# Crystals of three elements: densities of states near the Fermi level

The values in the following table are the densities of states near the Fermi level of 18 crystals of three elements. I obtained them from WC calculations carried out in ABINIT. The structures used here had been relaxed beforehand with PBE, not with the method of the calculations themselves. Mean atomic masses are taken from the formula of each crystal. They are not calculated results.

```
crystal,structure,mean atomic mass (u),DOS within 0.2 eV of the Fermi level (states/eV per atom)
CoRu2Sn,Heusler,94.9,1.62
BaV2C2,P4mm,52.6,0.85
CaV2C2,P4mm,33.2,0.65
Nb2SnC,P6_3/mmc,79.1,0.45
Nb2CN,P4/mmm,53.0,0.43
Hf2SnC,P6_3/mmc,121.9,0.38
Ta2NbC3,Immm,81.8,0.32
Ti2CN,P4/mmm,30.4,0.32
HfWN2,P-6m2,97.6,0.30
ZrHfN2,Pmmn,74.4,0.27
SrNbO3,cubic perovskite,45.7,0.25
Zr2TaC3,I4/mmm,66.6,0.24
Zr2TiC3,I4/mmm,44.4,0.14
PtIrSi2,P2_1/m,110.9,0.14
BePbAs2,R3m,91.5,0.13
Si3Ge2Sn,P3m1,58.0,0.08
InH2F,P4/mmm,34.0,0.07
GaH2F,P4/mmm,22.7,0.06
```

The highest density of states near the Fermi level in the table belongs to CoRu2Sn (1.62 states/eV per atom), the lowest to GaH2F (0.06 states/eV per atom). I find no clear connection between mean atomic mass and density of states near the Fermi level among these crystals. The 4 crystals that contain tin have a mean density of states near the Fermi level of 0.63 states/eV per atom. The others average 0.30 states/eV per atom.